### Status of the extinction coefficient at 193 nm and density of states near the Fermi level calculations for crystals of three elements

This report covers 11 crystals of three elements. For each of them I calculated the extinction coefficient at 193 nm and density of states near the Fermi level with PBEsol in VASP 6.6.1, and the table gives the values.

| crystal | structure | extinction coefficient at 193 nm | DOS within 0.2 eV of the Fermi level (states/eV per atom) |
|---|---|---|---|
| AlCuO2 | R3m | 0.356 | 0.4 |
| Ba2CuO3 | Immm | 0.702 | 0.1 |
| NdGaO3 | cubic perovskite | 1.004 | 1.6 |
| PrGaO3 | cubic perovskite | 1.019 | 1.8 |
| ZrVN2 | P4/mmm | 1.645 | 0.7 |
| TiPbS3 | cubic perovskite | 1.688 | 0.3 |
| Cu4TeSe5 | I4/m | 1.755 | 0.5 |
| ZnCuS2 | P3m1 | 1.793 | 0.5 |
| TiAlNi6 | Pmm2 | 1.938 | 0.8 |
| TiCoGe | P-62m | 1.966 | 0.8 |
| ZnCuTe2 | P3m1 | 2.197 | 0.5 |

Of the crystals in the table, ZnCuTe2 has the highest extinction coefficient at 193 nm (2.197) and AlCuO2 the lowest extinction coefficient at 193 nm (0.356). I looked for a trend between extinction coefficient at 193 nm and density of states near the Fermi level but found none that is clear in these data. Averaged over the 4 crystals that contain oxygen, the extinction coefficient at 193 nm is 0.770. For the rest it is 1.855.